Worked example with crystals that contain tellurium and their volume per atom, density and shear modulus

In this example we computed the volume per atom, density and shear modulus of 16 crystals that contain tellurium. Every calculation used LDA and was run in SIESTA.

```
crystal     structure  volume per atom (Å³)  density (g/cm³)  shear modulus (GPa)
PbTe        rock salt                 32.88             8.45                   29
Cd3Te2Se        I-4m2                 31.19             5.96                   14
SnTe        rock salt                 30.81             6.64                   33
Pb2TeSe          R-3m                 30.52             8.45                   30
Mg3Te2Se        I-4m2                 30.46             3.70                   13
Cd2TeSe           R3m                 30.24             5.92                   15
Cd2TeSe         P-4m2                 30.22             5.93                   14
GaAuTe2         I-42d                 29.18             7.43                   19
Al2TeSe         P-6m2                 27.18             3.98                   17
Cd4TeSeS2       I-42m                 27.00             5.54                   16
SnTeSe           P3m1                 26.85             6.71                   13
PtMoTe4         P-6m2                 24.47             9.06                   30
Na2Li2TeSe        R3m                 23.78             3.10                   13
TiTeSe           P3m1                 22.62             6.23                   29
WMoTe2Se2       P-6m2                 21.88             8.77                   43
ReTeS          P6_3mc                 19.54             9.80                   38
```

As a rule, a higher shear modulus went along with a higher density in this table. The rule was a tendency, and it had exceptions. The trend breaks for Al2TeSe and SnTeSe. Although the shear modulus of Al2TeSe is higher (17 GPa, compared with 13 GPa for SnTeSe), the density of Al2TeSe is lower (3.98 g/cm³, compared with 6.71 g/cm³). The mean shear modulus was 15 GPa for the 4 crystals that contain cadmium and 26 GPa for all the others.